For 15 crystals that contain potassium, the effective electron mass and volume per atom were calculated with PBE, using Quantum ESPRESSO, and the results are collected in the following table.

<table>
<tr><th>crystal</th><th>structure</th><th>electron mass (mₑ)</th><th>volume per atom (Å³)</th></tr>
<tr><td>K6IBrO2</td><td>P4/mmm</td><td>0.3</td><td>29.9</td></tr>
<tr><td>KTaO3</td><td>R-3</td><td>2.9</td><td>15.7</td></tr>
<tr><td>K3AgSe2O8</td><td>P-3m1</td><td>0.5</td><td>17.2</td></tr>
<tr><td>KTaO3</td><td>cubic perovskite</td><td>0.4</td><td>13.0</td></tr>
<tr><td>KNaBi2O6</td><td>R3</td><td>0.4</td><td>16.6</td></tr>
<tr><td>K2ZrAlBO6</td><td>R3m</td><td>0.5</td><td>14.5</td></tr>
<tr><td>KNaNb2O6</td><td>R3</td><td>0.9</td><td>14.5</td></tr>
<tr><td>K2CuAs</td><td>Cmcm</td><td>0.3</td><td>28.6</td></tr>
<tr><td>K3Cd2Cl7</td><td>I4/mmm</td><td>0.4</td><td>30.1</td></tr>
<tr><td>KMgF3</td><td>cubic perovskite</td><td>0.5</td><td>13.3</td></tr>
<tr><td>KBiO3</td><td>R-3</td><td>0.5</td><td>17.9</td></tr>
<tr><td>KLaTeS</td><td>R3m</td><td>0.7</td><td>34.1</td></tr>
<tr><td>CsKGeH6O6</td><td>R3</td><td>0.4</td><td>11.8</td></tr>
<tr><td>K4LiAlF8</td><td>C2/m</td><td>0.6</td><td>15.4</td></tr>
<tr><td>K2BrCl</td><td>P4mm</td><td>0.4</td><td>30.3</td></tr>
</table>

The effective electron mass does not follow the volume per atom in any evident way here. The largest volume per atom is found for KLaTeS and the smallest for CsKGeH6O6.